### Volume per atom, minimum optical phonon frequency and maximum zone-centre phonon frequency without LO shift across crystals that contain indium

Take 9 crystals that contain indium. Their volume per atom, minimum optical phonon frequency and maximum zone-centre phonon frequency without LO shift were worked out with r2SCAN in the unnamed plane-wave code, and that is what the table shows.

| crystal | structure | volume per atom (Å³) | min. optical phonon at Γ (cm⁻¹) | max. phonon at Γ, no LO shift (cm⁻¹) |
|---|---|---|---|---|
| AlIn3As4 | P3m1 | 27.02 | 38.31 | 353.28 |
| InS | Pnnm | 24.85 | 41.43 | 338.16 |
| InAgAuSn | P3m1 | 22.68 | 71.31 | 162.39 |
| AlGa2In2P5 | R3m | 22.46 | 44.95 | 445.87 |
| Ga2InP3 | Imm2 | 21.95 | 81.65 | 379.74 |
| Al3In | Cu3Au type | 18.49 | 92.73 | 260.44 |
| Ca2In2O5 | Pmm2 | 15.53 | 81.42 | 737.39 |
| Sc2InN3 | C2/c | 11.81 | 135.72 | 617.31 |
| AlInO3 | R32 | 10.54 | 155.09 | 693.01 |

If you run down the column, AlIn3As4 has the largest volume per atom at 27.02 Å³, and AlInO3 has the smallest at 10.54 Å³. On the whole, the larger the volume per atom, the lower the minimum optical phonon frequency, as a rule rather than without fail. Compare InAgAuSn with AlGa2In2P5. The volume per atom is larger for InAgAuSn (22.68 Å³ against 22.46 Å³), but the minimum optical phonon frequency of InAgAuSn is higher (71.31 cm⁻¹ against 44.95 cm⁻¹).